All values in this table were calculated with PBEsol, using the unnamed plane-wave code. It covers the defect formation energy, outward shift of the neighbours, maximum shift of a host atom and density of states near the Fermi level of 14 point defects in crystals that contain molybdenum.

\begin{tabular}{lrrrrrr}
\hline
crystal & crystal structure & defect & defect formation energy (eV) & mean outward shift of neighbours (Å) & max. shift of a host atom (Å) & DOS within 0.4 eV of the Fermi level (states/eV per atom) \\
\hline
ReMoTe2S2 & Imm2 & S-on-Mo antisite, cell of 24 atoms & 3.15 & -0.252 & 0.27 & 0.4 \\
Mo4Te6SeS & – & Te vacancy (site 3 of 6), sheet, cell of 23 atoms & 1.74 & -0.016 & 0.23 & 0.4 \\
WMo7N8 & Pmm2 & Mo vacancy (site 1 of 5), cell of 31 atoms & 1.41 & 0.026 & 0.17 & 0.4 \\
MoN & P6\_3/mmc & Mo vacancy (site 1 of 2), −0.8\% biaxial strain in the (0001) plane, cell of 31 atoms & 1.44 & 0.021 & 0.16 & 0.4 \\
CrW2MoN4 & Cm & W vacancy (site 2 of 2), cell of 23 atoms & -0.50 & 0.072 & 0.13 & 0.4 \\
MoO3 & ReO3 type & O vacancy, cell of 31 atoms & 1.74 & 0.101 & 0.10 & 0.2 \\
Sr4AlMoO8 & Cmmm & O vacancy (next to 1 Mo), cell of 27 atoms & 5.87 & -0.001 & 0.08 & 0.3 \\
HfMoN2 & P-6m2 & Hf vacancy, cell of 35 atoms & 0.36 & 0.064 & 0.07 & 0.5 \\
NiMoP & P-62m & Mo vacancy, cell of 26 atoms & 0.77 & -0.020 & 0.06 & 0.6 \\
InMo6As & Pm-3 & As-on-In antisite, cell of 32 atoms & -0.71 & -0.056 & 0.06 & 0.6 \\
Pd4Mo & R-3m & Pd vacancy (next to 12 Pd), cell of 34 atoms & 1.59 & -0.027 & 0.04 & 1.1 \\
Al3Ru4Mo & I4/mmm & Ru-on-Mo antisite, cell of 32 atoms & 1.47 & 0.003 & 0.01 & 0.6 \\
ZrHfWMo3 & R3m & W-on-Mo antisite, cell of 24 atoms & 0.01 & 0.006 & 0.01 & 0.5 \\
WMo8 & I4/mmm & W-on-Mo antisite (next to 8 Mo), cell of 27 atoms & -0.02 & 0.002 & 0.00 & 0.6 \\
\hline
\end{tabular}

The maximum shift of a host atom ranged from 0.00 Å for the W-on-Mo antisite in WMo8 to 0.27 Å for the S-on-Mo antisite in ReMoTe2S2. Crystals with a higher density of states near the Fermi level generally had a smaller maximum shift of a host atom. Against the tendency, the S-on-Mo antisite in ReMoTe2S2 shows a higher density of states near the Fermi level than the O vacancy in MoO3 (0.4 states/eV per atom vs. 0.2 states/eV per atom), while its maximum shift of a host atom is larger (0.27 Å vs. 0.10 Å). Comparing the Te vacancy in Mo4Te6SeS with the O vacancy in Sr4AlMoO8 gave one more exception. For the Te vacancy in Mo4Te6SeS, the density of states near the Fermi level was higher (0.4 states/eV per atom as opposed to 0.3 states/eV per atom), whereas the maximum shift of a host atom was larger (0.23 Å as opposed to 0.08 Å).